## Worked example: mean nearest-neighbour distance and Young's modulus of crystals of space group Pm-3m that contain hydrogen

Using Quantum ESPRESSO at the PBEsol level, we computed the mean nearest-neighbour distance and Young's modulus of 9 crystals of space group Pm-3m that contain hydrogen. The table collects these results.

```
crystal	mean nearest-neighbour distance (Å)	Young's modulus (GPa)
K4HBr3	3.2083	21.83
K4H3Cl	2.9342	26.66
K3NaH4	2.7122	30.13
KNa3H4	2.5248	38.89
Na4H3Cl	2.5836	41.87
Na3LiH4	2.3223	53.44
Na4H3F	2.3728	53.95
Li4H3Cl	2.2389	70.24
TiNb3H8	1.9170	198.03
```

In most cases, the crystal with the larger mean nearest-neighbour distance has the lower Young's modulus. The tendency does not hold for Na4H3Cl and KNa3H4. The mean nearest-neighbour distance of Na4H3Cl is larger, 2.5836 Å against 2.5248 Å, but its Young's modulus, 41.87 GPa, is higher than that of KNa3H4, 38.89 GPa. Of the crystals in the table, K4HBr3 has the largest mean nearest-neighbour distance, 3.2083 Å, and TiNb3H8 has the smallest, 1.9170 Å.